Results for sulfur vacancies: maximum shift of a host atom, outward shift of the neighbours and gap between filled and empty levels

What follows is a table of 13 sulfur vacancies together with their maximum shift of a host atom, outward shift of the neighbours and gap between filled and empty levels, each value calculated with LDA in VASP.

| crystal | crystal structure | defect | max. shift of a host atom (Å) | mean outward shift of neighbours (Å) | gap between filled and empty levels (eV) |
|---|---|---|---|---|---|
| Sn3Se5S | P3m1 | S vacancy, cell of 35 atoms | 0.66 | 0.045 | 0.26 |
| Zn3CdSe3S | R3m | S vacancy, cell of 31 atoms | 1.10 | -0.214 | 1.73 |
| MgZn2S3 | P3m1 | S vacancy (next to 4 Zn), +1% biaxial strain in the (0001) plane, cell of 23 atoms | 0.64 | -0.196 | 1.51 |
| Pb5SeS4 | R-3m | S vacancy (site 2 of 2), cell of 29 atoms | 0.09 | -0.076 | 0.06 |
| Mg2Zn3CdS6 | P3m1 | S vacancy (site 2 of 6), cell of 35 atoms | 0.49 | -0.193 | 1.64 |
| PdPtSe2S2 | P2_1/c | S vacancy, cell of 23 atoms | 0.49 | 0.028 | 0.10 |
| HfS2 | – | S vacancy, sheet, cell of 35 atoms | 0.37 | 0.372 | 0.00 |
| Mg4Se3S | R3m | S vacancy, cell of 31 atoms | 0.36 | -0.145 | 1.38 |
| HfSeS | – | S vacancy, sheet, cell of 35 atoms | 0.40 | 0.396 | 0.00 |
| Ge2SeS | R3m | S vacancy, cell of 27 atoms | 0.14 | -0.105 | 0.00 |
| MoS2 | – | S vacancy, sheet, cell of 35 atoms | 0.07 | -0.011 | 1.07 |
| Zn2Cd2SeS3 | Pmm2 | S vacancy (next to 2 Cd and 2 Zn), cell of 31 atoms | 0.64 | -0.219 | 1.60 |
| Pt2TeS | – | S vacancy, sheet, cell of 35 atoms | 0.17 | 0.173 | 0.00 |

Across the table, crystals with a larger outward shift of the neighbours mostly have a smaller gap between filled and empty levels, although the link is not strict. Not every pair fits the tendency. The outward shift of the neighbours of the S vacancy in Sn3Se5S (0.045 Å) is larger than that of the S vacancy in Ge2SeS (-0.105 Å), but the gap between filled and empty levels of the S vacancy in Sn3Se5S, 0.26 eV, is larger than the 0.00 eV found for the S vacancy in Ge2SeS. A mean gap between filled and empty levels of 1.62 eV is found for the 4 crystals that contain zinc, and one of 0.32 eV for the remaining crystals.